Values of densities of states near the Fermi level for 10 crystals that contain molybdenum are given below. They were computed with Quantum ESPRESSO 7.5 using LDA. Crystal structures were relaxed with r2SCAN before these calculations. Mean atomic masses are obtained from the formulas and are independent of the calculations.

<table>
<tr><th>crystal</th><th>structure</th><th>mean atomic mass (u)</th><th>DOS within 0.2 eV of the Fermi level (states/eV per atom)</th></tr>
<tr><td>NbIr6Mo</td><td>P-6m2</td><td>167.77</td><td>0.497</td></tr>
<tr><td>TaW2Mo2</td><td>C2/m</td><td>148.11</td><td>0.449</td></tr>
<tr><td>TiCu2AgMo</td><td>I4mm</td><td>75.76</td><td>0.926</td></tr>
<tr><td>ZrMoSi</td><td>Fmmm</td><td>71.75</td><td>0.759</td></tr>
<tr><td>TiTaMo2Si4</td><td>Pmm2</td><td>66.63</td><td>0.465</td></tr>
<tr><td>TiMoSi</td><td>Fmmm</td><td>57.30</td><td>0.862</td></tr>
<tr><td>TiMoN</td><td>I4_1md</td><td>52.61</td><td>0.743</td></tr>
<tr><td>ZrMoS4</td><td>Cmmm</td><td>52.57</td><td>0.765</td></tr>
<tr><td>VMo2Si5Ge</td><td>Cm</td><td>50.66</td><td>0.347</td></tr>
<tr><td>V3MoO6</td><td>R3</td><td>34.48</td><td>0.551</td></tr>
</table>

Density of states near the Fermi level: maximum 0.926 states/eV per atom for TiCu2AgMo, minimum 0.347 states/eV per atom for VMo2Si5Ge. In this table, mean atomic mass does not follow density of states near the Fermi level in any clear way. Crystals that contain titanium (4 entries) have a mean density of states near the Fermi level of 0.749 states/eV per atom, the others one of 0.561 states/eV per atom.